### Films with (110) faces: mean nearest-neighbour distance and surface energy

The following table gives calculated mean nearest-neighbour distance and surface energy for 8 films with (110) faces. The calculations used HSE06 and were carried out with the unnamed code.

```
crystal        crystal structure    film  mean nearest-neighbour distance (Å)  surface energy (J/m²)
NiMoO4(110)                 Cmcm  14.1 Å                               1.7929                   2.23
HfO2(110)                 P2_1/c   7.2 Å                               2.0105                   1.42
MgVO3(110)                  Cmcm  18.6 Å                               1.7946                   1.28
ScTaO4(110)                 P2/c   3.7 Å                               1.9371                   1.13
ZnCN2(110)                 I-42d   6.2 Å                               1.3879                   0.32
Pb7Se2S5(110)               C2/m   8.2 Å                               2.7336                   0.31
CuBSe2(110)                I-42d   5.6 Å                               2.0836                   0.27
MgHgTe2(110)               I-42d   9.1 Å                               2.7589                   0.22
```

The mean nearest-neighbour distance ranges from 1.3879 Å for ZnCN2(110) to 2.7589 Å for MgHgTe2(110). Crystals with a larger mean nearest-neighbour distance tend to have a lower surface energy, although the relation is not strict. One case that departs from this is HfO2(110), whose mean nearest-neighbour distance of 2.0105 Å exceeds the 1.3879 Å of ZnCN2(110), while its surface energy of 1.42 J/m² is higher than the 0.32 J/m² of ZnCN2(110).